Listed here are 10 scandium vacancies with their maximum atomic spin moment and maximum gap near the Fermi level. These are calculated values, obtained with PBEsol in Quantum ESPRESSO, not measurements.

| crystal | crystal structure | defect | max. spin moment of an atom (μB) | max. gap near the Fermi level (eV) |
|---|---|---|---|---|
| YScO3 | R3c | Sc vacancy, cell of 29 atoms | 0.51 | 4.173 |
| ScGaCu2O4 | P-3m1 | Sc vacancy, cell of 31 atoms | 0.21 | 0.702 |
| ScGa2InO6 | R3 | Sc vacancy, cell of 39 atoms | 0.43 | 2.287 |
| YSc3InN5 | Cm | Sc vacancy (site 1 of 3), cell of 29 atoms | 0.15 | 1.177 |
| ScN | zinc blende | Sc vacancy, cell of 31 atoms | 0.44 | 1.722 |
| Sc3AlIn3N7 | Cm | Sc vacancy (site 2 of 3), cell of 27 atoms | 0.33 | 1.699 |
| MgScGaO4 | R3m | Sc vacancy, cell of 27 atoms | 0.54 | 2.670 |
| Sc2AlInO6 | R3 | Sc vacancy (site 1 of 2), cell of 39 atoms | 0.43 | 3.367 |
| Sc2CdO4 | spinel | Sc vacancy, cell of 27 atoms | 0.42 | 2.610 |
| Sc2O3 | Ia-3 | Sc vacancy (site 1 of 2), cell of 39 atoms | 0.42 | 3.874 |

Of the crystals listed, the Sc vacancy in MgScGaO4 has the largest maximum atomic spin moment, at 0.54 μB, and the Sc vacancy in YSc3InN5 has the smallest maximum atomic spin moment, at 0.15 μB. The maximum atomic spin moment and the maximum gap near the Fermi level tend to go together here. Where the maximum atomic spin moment is larger, the maximum gap near the Fermi level is mostly larger as well. One exception is the Sc vacancy in ScN. Its maximum atomic spin moment is larger than that of the Sc vacancy in Sc2O3 (0.44 μB against 0.42 μB), yet its maximum gap near the Fermi level is smaller (1.722 eV against 3.874 eV). The 7 crystals that contain oxygen have a mean maximum atomic spin moment of 0.42 μB. For the others the mean is 0.31 μB.